For 15 crystals that contain germanium, the formation energy, elastic constant C44, elastic constant C11 and volume per atom were computed with SevenNet-0, using SevenNet 0.13.0. The results are given in the table.

| crystal | structure | formation energy (eV/atom) | C44 (GPa) | C11 (GPa) | volume per atom (Å³) |
|---|---|---|---|---|---|
| Li2CdGe | Heusler | -0.278 | 24.6 | 41.12 | 16.793 |
| Co4GeP | P-6m2 | -0.218 | 1.3 | 20.52 | 11.069 |
| Zr2GeO6 | P-3m1 | -2.541 | 151.2 | 300.50 | 10.754 |
| MgGeN2 | I-42d | -0.606 | 113.7 | 217.18 | 12.067 |
| Si2Ge3Sn | I-4m2 | 0.026 | 18.4 | 83.46 | 24.097 |
| Si4GeSnC4 | P3m1 | 0.221 | 50.2 | 233.68 | 13.415 |
| Ti3Ir3Si2Ge | P-6 | -0.921 | 36.8 | 271.44 | 15.019 |
| Hf2GeN4 | R3m | -1.093 | 30.6 | 295.30 | 12.366 |
| Ge3C5 | P-43m | 0.610 | 177.3 | 358.67 | 10.236 |
| Zr3Ge3N8 | R3 | -0.621 | 45.7 | 167.74 | 14.025 |
| Ta3V7Ge6 | P-62m | -0.382 | 43.2 | 277.42 | 14.840 |
| GeO2 | P3_221 | -1.666 | 32.3 | 55.60 | 14.318 |
| GeSnPb6C6 | R3m | 1.278 | 5.2 | 123.80 | 20.195 |
| NiPdSiGe | Pmm2 | -0.343 | 17.3 | 150.47 | 13.887 |
| SrGe2PbO6 | P4/mmm | -1.788 | 115.5 | 249.63 | 11.661 |

- The elastic constant C44 and the elastic constant C11 tend to go together in this table: a higher elastic constant C44 usually comes with a higher elastic constant C11.
- Compare MgGeN2 with Hf2GeN4. Although MgGeN2 has the higher elastic constant C44 (113.7 GPa versus 30.6 GPa), its elastic constant C11 of 217.18 GPa is lower than the 295.30 GPa of Hf2GeN4.
- Ge3C5 has the highest elastic constant C11 in the table (358.67 GPa), and Co4GeP the lowest (20.52 GPa).